**Calculated volume per atom, minimum direct gap and density for crystals of four elements**

All values in the table come from PBEsol calculations in VASP 6.6.1, and they cover the volume per atom, minimum direct gap and density of 12 crystals of four elements.

| crystal | structure | volume per atom (Å³) | minimum direct gap (eV) | density (g/cm³) |
|---|---|---|---|---|
| Mg2HfSiO6 | R3 | 9.93 | 5.0 | 5.870 |
| Sr3Ti2SnO9 | Cmmm | 12.36 | 2.6 | 5.564 |
| BaZnSO | Cmcm | 18.89 | 2.4 | 5.511 |
| Zn3CdTe3Se | Pmm2 | 27.97 | 0.9 | 5.717 |
| Mg2Cd2HgS5 | R3m | 24.03 | 0.9 | 4.384 |
| ZnGe2SnN4 | Cm | 13.33 | 0.8 | 6.000 |
| YAlIn2N4 | P3m1 | 14.81 | 0.8 | 5.627 |
| Cs2AlCuCl6 | Fm-3m | 23.78 | 0.6 | 3.973 |
| Sr2HfSnS6 | P-3m1 | 23.70 | 0.6 | 4.658 |
| GaInCu2S4 | I-4 | 19.50 | 0.4 | 4.682 |
| Cd4Te2SeS | P-42m | 30.18 | 0.4 | 5.611 |
| BaZrPb2Se7 | Imma | 30.36 | 0.2 | 5.946 |

Of all the crystals here, BaZrPb2Se7 has the largest volume per atom (30.36 Å³) and Mg2HfSiO6 the smallest (9.93 Å³). Broadly speaking, a crystal with a larger minimum direct gap has a smaller volume per atom, but the pattern is not strict. Compare Zn3CdTe3Se with GaInCu2S4. The minimum direct gap of Zn3CdTe3Se is larger (0.9 eV against 0.4 eV), and still its volume per atom of 27.97 Å³ is larger than that of GaInCu2S4, which is 19.50 Å³. The same goes for BaZnSO compared with ZnGe2SnN4. Its minimum direct gap is larger, 2.4 eV versus 0.8 eV, but its volume per atom, at 18.89 Å³, is larger than the 13.33 Å³ of ZnGe2SnN4.